Crystals of space group Amm2: density of states near the Fermi level, density and minimum optical phonon frequency

The table below gives the density of states near the Fermi level, density and minimum optical phonon frequency of 6 crystals of space group Amm2. I calculated all values with r2SCAN in the unnamed plane-wave code.

| crystal | DOS within 0.2 eV of the Fermi level (states/eV per atom) | density (g/cm³) | min. optical phonon at Γ (cm⁻¹) |
|---|---|---|---|
| CsNO | 1.386 | 4.30 | 104.8 |
| CsSN | 0.923 | 3.80 | 95.0 |
| CoCu | 0.660 | 9.06 | -134.5 |
| ZrTi3N2 | 0.455 | 5.50 | 75.3 |
| HfTi3N2 | 0.437 | 7.42 | 65.8 |
| AlInBi2 | 0.362 | 8.19 | 35.3 |

A higher density of states near the Fermi level usually goes together with a higher minimum optical phonon frequency in this table. CoCu does not fit this tendency: its density of states near the Fermi level is higher than that of HfTi3N2 (0.660 states/eV per atom against 0.437 states/eV per atom), yet its minimum optical phonon frequency is lower (-134.5 cm⁻¹ against 65.8 cm⁻¹). At 1.386 states/eV per atom, the density of states near the Fermi level of CsNO is the highest in the set. The lowest density of states near the Fermi level belongs to AlInBi2, with 0.362 states/eV per atom.

I list imaginary phonon frequencies in the table as negative numbers. Wherever one appears, the structure is not stable in this form.